Band gaps across crystals that contain bromine

The table lists the band gaps of 10 crystals that contain bromine, calculated with r2SCAN in Quantum ESPRESSO 7.5. A relaxation with PBE provides the crystal structures used here. The mean atomic mass does not come from the calculations. It follows from the formula.

| crystal | structure | mean atomic mass (u) | band gap (eV) |
|---|---|---|---|
| K3BrCl2 | P-6m2 | 44.68 | 4.810 |
| CsCaBrCl2 | P4/mmm | 64.76 | 5.520 |
| K2WBr3Cl3 | Fmm2 | 67.57 | 0.000 |
| CuBr | zinc blende | 71.72 | 0.941 |
| K2WBr5Cl | I4mm | 77.45 | 0.000 |
| Ag2BrCl | P4/mmm | 82.77 | 1.099 |
| Ag4Br3Cl | Pm-3m | 88.33 | 1.119 |
| CsSrBr3 | Pnma | 92.05 | 5.041 |
| AgBr | zinc blende | 93.89 | 1.489 |
| Cs2BrCl | P4mm | 95.29 | 5.018 |

Crystals that contain caesium (3 of them) reach a mean band gap of 5.193 eV, against 1.351 eV for the rest. The table reveals no clear link between the band gap and the mean atomic mass.